Results for crystals of space group I-42m: minimum direct gap and mean nearest-neighbour distance

Below are calculated values of the minimum direct gap and mean nearest-neighbour distance for 13 crystals of space group I-42m. The method is r2SCAN, and the program is the unnamed code.

| crystal | minimum direct gap (eV) | mean nearest-neighbour distance (Å) |
|---|---|---|
| BaNa2SiTe4 | 1.387 | 2.7888 |
| MgAg2GeTe4 | 0.336 | 2.6875 |
| TlCd2AgSe4 | 0.174 | 2.6553 |
| MgAg2SnSe4 | 0.468 | 2.5869 |
| Ga4GeSb2Se | 0.327 | 2.5173 |
| AlCd2AuSe4 | 0.683 | 2.4937 |
| Ag3PS4 | 1.718 | 2.2483 |
| KGe2BiO6 | 1.690 | 2.0290 |
| YAl2BiO6 | 3.256 | 1.9897 |
| MgZn3O4 | 1.843 | 1.9667 |
| Na3VO4 | 4.508 | 1.9328 |
| Al4CN2O | 3.036 | 1.9068 |
| Be3HgO4 | 2.299 | 1.7510 |

At the top of the range in mean nearest-neighbour distance stands BaNa2SiTe4, with 2.7888 Å. At the bottom stands Be3HgO4, with 1.7510 Å. The table shows an inverse link. A larger minimum direct gap mostly comes with a smaller mean nearest-neighbour distance. BaNa2SiTe4 and Ga4GeSb2Se go against this tendency. The minimum direct gap of BaNa2SiTe4 is larger, 1.387 eV against 0.327 eV. Yet its mean nearest-neighbour distance is larger, 2.7888 Å against 2.5173 Å.